Formation energy and net spin moment per atom across crystals of space group P4/nmm

The table lists the formation energy and net spin moment per atom of 6 crystals of space group P4/nmm, calculated with PBE in CP2K.

\begin{tabular}{lrr}
\hline
crystal & formation energy (eV/atom) & net moment per atom (μB) \\
\hline
MnCuAs & -0.14 & 0.000 \\
MnAgAs & -0.03 & 0.000 \\
ScFeBiO & -1.38 & 0.695 \\
MnAuAs & -0.02 & 0.000 \\
LuFeBiO & -1.39 & 0.688 \\
YFeBiO & -1.45 & 0.681 \\
\hline
\end{tabular}

MnAuAs tops the table in formation energy with −0.02 eV/atom. YFeBiO sits at the bottom with −1.45 eV/atom. A higher formation energy usually goes with a smaller net spin moment per atom in this set. ScFeBiO and YFeBiO go the other way. ScFeBiO has the higher formation energy, −1.38 eV/atom against −1.45 eV/atom, and still its net spin moment per atom is larger, 0.695 μB against 0.681 μB. The calculations say nothing about whether each of these crystals can be made. Some of them exist only on paper.